Crystals of space group P2/m: shear modulus, Debye temperature and Poisson's ratio

Values of shear modulus, Debye temperature and Poisson's ratio for 10 crystals of space group P2/m. They were calculated in LAMMPS with EAM.

| crystal | shear modulus (GPa) | elastic Debye temperature (K) | Poisson's ratio |
|---|---|---|---|
| FeNi2Cu | 65 | 404.10 | 0.30 |
| Co3Ni2Cu3 | 69 | 412.97 | 0.31 |
| FeCo3Ni4 | 69 | 420.49 | 0.32 |
| Fe7Co5Ni2 | 60 | 399.30 | 0.34 |
| Fe5Co2Ni3 | 48 | 354.90 | 0.35 |
| CoCuAg2 | 43 | 289.29 | 0.36 |
| CoNiPt2 | 62 | 279.32 | 0.37 |
| CoNi2Pt3 | 60 | 272.62 | 0.38 |
| Ni2AgAu | 37 | 241.18 | 0.38 |
| CoCu2Ag | 31 | 261.97 | 0.39 |

The 3 crystals that contain silver have a mean shear modulus of 37 GPa. The others have a mean shear modulus of 62 GPa. The shear modulus follows the Debye temperature in most cases. A higher Debye temperature tends to mean a higher shear modulus. Compare Fe5Co2Ni3 with CoNiPt2. Fe5Co2Ni3 has the higher Debye temperature (354.90 K against 279.32 K), but its shear modulus is lower (48 GPa against 62 GPa).